Computed with PBEsol (GPAW): lattice parameter a and Poisson's ratio for 8 crystals with the half-Heusler structure.

```
crystal  a (Å)  Poisson's ratio
YPtBi    6.642            0.299
VFeSb    5.727            0.334
TiCoAs   5.545            0.272
NbFeAs   5.640            0.286
MgPdBi   6.430            0.345
CaAuAs   6.499            0.371
InNiSn   6.129            0.300
AlGaCu   5.732            0.297
```

CaAuAs tops the table in Poisson's ratio with 0.371, while TiCoAs sits at the bottom with 0.272. The lattice parameter a and the Poisson's ratio tend to move together: larger lattice parameter a, higher Poisson's ratio. One exception is YPtBi. Its lattice parameter a is larger than that of VFeSb (6.642 Å vs 5.727 Å), but its Poisson's ratio is lower (0.299 vs 0.334).